In UPET 0.3.1, we ran PET-MAD-S 1.6 calculations on 12 crystals that contain silicon. The table holds the resulting mean nearest-neighbour distance, formation energy and density. Keep in mind that the mean atomic mass is given by the formula. It is not an output of the calculations.

| crystal | structure | mean nearest-neighbour distance (Å) | formation energy (eV/atom) | density (g/cm³) | mean atomic mass (u) |
|---|---|---|---|---|---|
| HfSi2N4 | R3m | 1.864 | -1.117 | 6.86 | 42 |
| Si2GeC3 | P6_3mc | 1.897 | -0.099 | 4.19 | 27 |
| NbSi4C5 | P3m1 | 1.913 | -0.187 | 3.97 | 27 |
| BaSrSi2N4 | Cmc2_1 | 1.970 | -1.401 | 4.82 | 42 |
| IrSi | Pnma | 2.389 | -0.743 | 12.70 | 110 |
| Si5Ge7 | Pm | 2.391 | 0.003 | 4.15 | 54 |
| HfTaSi4 | P2_1/m | 2.528 | -0.437 | 8.52 | 79 |
| SiGeSn2 | Pmm2 | 2.558 | 0.119 | 5.02 | 85 |
| LiAlSi | half-Heusler | 2.561 | -0.240 | 1.99 | 21 |
| ZrSi3 | I4/mmm | 2.667 | -0.189 | 4.74 | 44 |
| Zn2Si | cubic Laves | 2.671 | 0.430 | 5.79 | 53 |
| Li2La2Si3 | Cmcm | 2.710 | -0.688 | 4.23 | 54 |

The density ranges from 1.99 g/cm³ for LiAlSi to 12.70 g/cm³ for IrSi. As a tendency, a crystal with a higher mean atomic mass also has a higher density. One exception is Si5Ge7, whose mean atomic mass of 54 u is higher than the 42 u of HfSi2N4, whilst its density, 4.15 g/cm³, is lower than 6.86 g/cm³. Because density equals the mean atomic mass divided by the volume per atom, Si5Ge7 can be less dense than HfSi2N4 despite its heavier atoms. Its volume per atom is 21.644 Å³, against 10.054 Å³ for HfSi2N4.